## Table of point defects in crystals that contain germanium with maximum shift of a host atom, defect formation energy, gap between filled and empty levels and outward shift of the neighbours

The table lists maximum shift of a host atom, defect formation energy, gap between filled and empty levels and outward shift of the neighbours for 8 point defects in crystals that contain germanium. I calculated all values with PBE in GPAW.

```
crystal       crystal structure                                                defect  max. shift of a host atom (Å)  defect formation energy (eV)  gap between filled and empty levels (eV)  mean outward shift of neighbours (Å)
Si7Ge3                       C2            Ge vacancy (site 2 of 2), cell of 39 atoms                          0.497                           3.5                                      0.00                                 -0.37
SiGe3                     P-4m2  Ge vacancy (next to 2 Ge and 2 Si), cell of 31 atoms                          0.354                           3.1                                      0.00                                 -0.20
Si2GeN4                   I-42d                   Ge-on-Si antisite, cell of 28 atoms                          0.098                           2.4                                      2.96                                  0.10
Si3Ge4Sn                   P3m1            Si vacancy (site 1 of 6), cell of 47 atoms                          0.307                           2.3                                      0.00                                 -0.26
Si10Ge12SnPb                 P1           Ge vacancy (site 6 of 12), cell of 23 atoms                          1.951                           2.3                                      0.00                                 -0.49
Ge2SiN4                      Cc                   Ge-on-Si antisite, cell of 28 atoms                          0.106                           2.2                                      2.21                                  0.10
Si3Ge5                       Cm    Si-on-Ge antisite (site 7 of 10), cell of 32 atoms                          0.050                           0.0                                      0.28                                 -0.04
Si5Ge3                      R3m     Si-on-Ge antisite (site 3 of 3), cell of 32 atoms                          0.044                           0.0                                      0.57                                 -0.04
```

Where the outward shift of the neighbours is larger, the gap between filled and empty levels is mostly larger as well.